Below are the work function and density of states near the Fermi level for 12 films with (110) faces, calculated with LDA as implemented in SIESTA. The crystal structures were relaxed beforehand with PBE.

```
crystal        crystal structure    film  work function (eV)  DOS within 0.2 eV of the Fermi level (states/eV per atom)
IrRu(110)                 P4/mmm   3.8 Å               5.321                                                       1.91
AlNi(110)              CsCl type   4.1 Å               4.786                                                       0.70
Mo(110)                      bcc   6.7 Å               4.635                                                       1.02
MnNiAs(110)         half-Heusler  10.0 Å               4.518                                                       0.41
NbN(110)             zinc blende   8.4 Å               4.487                                                       0.63
Ta2CoMo(110)             Heusler   4.5 Å               4.314                                                       1.31
InSn(110)                 P4/mmm   9.4 Å               4.165                                                       0.59
ScZnAlPd(110)              F-43m  11.3 Å               3.878                                                       0.54
Ti2Pd(110)                I4/mmm   8.8 Å               3.871                                                       1.40
ZrTaC2(110)               P4/mmm   9.2 Å               3.649                                                       0.23
TiN(110)               rock salt   9.0 Å               3.162                                                       0.40
Zr2HfN3(110)              I4/mmm   6.9 Å               2.459                                                       0.32
```

On the whole, a larger work function goes along with a higher density of states near the Fermi level in this set. This does not hold for MnNiAs(110) and Ti2Pd(110): the work function of MnNiAs(110) is larger (4.518 eV compared with 3.871 eV), but its density of states near the Fermi level is lower, 0.41 states/eV per atom against 1.40 states/eV per atom. Despite a very similar work function, 3.878 eV and 3.871 eV, the density of states near the Fermi level of ScZnAlPd(110) (0.54 states/eV per atom) is clearly different from that of Ti2Pd(110) (1.40 states/eV per atom).